Calculated electron affinity and minimum direct gap of films that contain carbon

The following values of the electron affinity and minimum direct gap refer to 10 films that contain carbon and were obtained from LDA calculations performed with CP2K. All structures used here were previously relaxed with PBE.

```
crystal           crystal structure                    film  electron affinity (eV)  minimum direct gap (eV)
TiSiC2(10-10)                P6_3mc                   8.4 Å                    4.57                      0.6
Si3Ge5C2(010)                    Cm                   7.3 Å                    4.53                      0.4
SiGe2C3(010)                     Cm                   6.4 Å                    4.50                      0.7
Si3PbC4(11-20)                 P3m1                   8.1 Å                    4.19                      0.3
Si3Ge3Sn2C2(010)                 Cm                   3.8 Å                    4.12                      1.1
Al2TeC(11-20)                     –  7 Å, Te at the surface                    4.05                      0.8
Al2CS(11-20)                    R3m                   6.9 Å                    3.85                      1.1
CO2(100)                   P4_12_12                   4.1 Å                    3.72                      4.8
SiC(110)                zinc blende        15.5 Å, H-capped                    3.32                      1.7
Na4ZrCO6(100)                    C2                   4.7 Å                    1.94                      2.6
```

Taken as a whole, the data suggest that a larger minimum direct gap is usually accompanied by a smaller electron affinity. TiSiC2(10-10) and Si3PbC4(11-20) illustrate that the relation is not strict: TiSiC2(10-10) has the larger minimum direct gap of the two (0.6 eV against 0.3 eV), yet the larger electron affinity (4.57 eV against 4.19 eV).